The table below has 9 films with (100) faces in it. The columns are electron affinity, minimum direct gap and ionisation energy. None of it is measured. It all comes from PBEsol runs in GPAW.

```
crystal          crystal structure             film  electron affinity (eV)  minimum direct gap (eV)  ionisation energy (eV)
SnPb2TeSe2(100)               Immm            4.3 Å                     3.6                     0.59                   4.126
SiGe(100)                     Imm2  5.9 Å, H-capped                     3.3                     1.40                   4.698
In5BiSb4(100)                 Imm2            4.7 Å                     3.8                     1.16                   4.731
Ga5Sb4As(100)                  I-4            9.5 Å                     4.1                     0.93                   4.962
Ag2Se(100)              P2_12_12_1            6.7 Å                     4.7                     0.77                   5.167
Ga3As2P(100)                 I-4m2            4.0 Å                     3.6                     1.58                   5.181
ZrO2(100)                 P4_2/nmc            7.2 Å                     2.4                     3.51                   5.906
Ca3H2I4(100)                I4/mmm            8.9 Å                     3.0                     3.24                   6.234
AlPS4(100)                     I-4           11.1 Å                     4.6                     2.02                   6.456
```

For the minimum direct gap, the two ends are ZrO2(100) at 3.51 eV and SnPb2TeSe2(100) at 0.59 eV. Put the ionisation energy next to the minimum direct gap. Mostly, when one goes up, so does the other.

Here's an exception. The ionisation energy of Ag2Se(100), 5.167 eV, is higher than the 4.698 eV of SiGe(100). Even so, the minimum direct gap of Ag2Se(100) is smaller: 0.77 eV, where SiGe(100) has 1.40 eV. One more case is AlPS4(100) against ZrO2(100). The ionisation energy goes 6.456 eV for AlPS4(100) and 5.906 eV for ZrO2(100). The minimum direct gap goes 2.02 eV for AlPS4(100) and 3.51 eV for ZrO2(100). So AlPS4(100) has the higher ionisation energy, but its minimum direct gap is smaller.